In this section we turn to 14 crystals that contain silver, whose Fermi velocity and density of states near the Fermi level were calculated with PBE using FLEUR MaX-R8.1 and are set out in the table below. All structures had first been relaxed with PBEsol, and the present calculations were carried out on these relaxed structures.

<table>
<tr><th>crystal</th><th>structure</th><th>mean Fermi velocity (×10⁵ m/s)</th><th>DOS within 0.2 eV of the Fermi level (states/eV per atom)</th></tr>
<tr><td>ZnAg</td><td>CsCl type</td><td>14.153</td><td>0.24</td></tr>
<tr><td>AgAu2</td><td>Immm</td><td>12.249</td><td>0.26</td></tr>
<tr><td>Ag3Sb</td><td>Cu3Au type</td><td>10.607</td><td>0.29</td></tr>
<tr><td>InAg2Au</td><td>P-3m1</td><td>10.453</td><td>0.30</td></tr>
<tr><td>LiCdAg2</td><td>Heusler</td><td>11.872</td><td>0.30</td></tr>
<tr><td>Cu2AgPt</td><td>I-4m2</td><td>7.542</td><td>0.35</td></tr>
<tr><td>CuAgSn</td><td>half-Heusler</td><td>11.739</td><td>0.35</td></tr>
<tr><td>Li3Ag</td><td>Fm-3m</td><td>7.555</td><td>0.37</td></tr>
<tr><td>MgZnAgSn</td><td>F-43m</td><td>10.454</td><td>0.46</td></tr>
<tr><td>Ca2AgSn</td><td>Amm2</td><td>4.299</td><td>0.48</td></tr>
<tr><td>Ag2SeS</td><td>R-3m</td><td>7.109</td><td>0.50</td></tr>
<tr><td>BaGaAg2</td><td>R-3m</td><td>5.588</td><td>0.55</td></tr>
<tr><td>AgIr3</td><td>P4/mmm</td><td>5.159</td><td>0.75</td></tr>
<tr><td>AlAgRhRu</td><td>F-43m</td><td>2.912</td><td>1.16</td></tr>
</table>

The Fermi velocity broadly moves against the density of states near the Fermi level, so that crystals whose density of states near the Fermi level is higher tend to have a Fermi velocity that is lower. The tendency does not hold everywhere. Compared with Cu2AgPt, MgZnAgSn has the higher density of states near the Fermi level (0.46 states/eV per atom against 0.35 states/eV per atom) but a Fermi velocity that is higher, 10.454 ×10⁵ m/s against 7.542 ×10⁵ m/s. Among these crystals the density of states near the Fermi level is highest for AlAgRhRu, at 1.16 states/eV per atom, and lowest for ZnAg, at 0.24 states/eV per atom.